Table of mean nearest-neighbour distance and maximum zone-centre phonon frequency without LO shift for crystals of space group R3m

The table lists the mean nearest-neighbour distance and maximum zone-centre phonon frequency without LO shift of 9 crystals of space group R3m, all calculated with PET-OMat-S+D3(BJ) in UPET.

```
crystal      mean nearest-neighbour distance (Å)  max. phonon at Γ, no LO shift (cm⁻¹)
AlIn3Sb3N                                  2.337                                 598.8
AlInP2                                     2.401                                 424.1
Mg5TeSe2S2                                 2.515                                 379.6
Ti2InNi2P                                  2.361                                 335.2
BaTiO3                                     2.065                                 528.0
Y2Ni2SiTe                                  2.588                                 285.9
Sb3AsTe4Se2                                2.908                                 191.6
Y2O3                                       2.205                                 575.6
MgSiN2                                     1.785                                1040.1
```

Sb3AsTe4Se2 has the largest mean nearest-neighbour distance in the table, 2.908 Å, and MgSiN2 has the smallest, at 1.785 Å. There is a tendency for the maximum zone-centre phonon frequency without LO shift to be lower in crystals whose mean nearest-neighbour distance is larger. Compare AlIn3Sb3N with BaTiO3: a larger mean nearest-neighbour distance for AlIn3Sb3N (2.337 Å against 2.065 Å) comes with a higher maximum zone-centre phonon frequency without LO shift (598.8 cm⁻¹ against 528.0 cm⁻¹).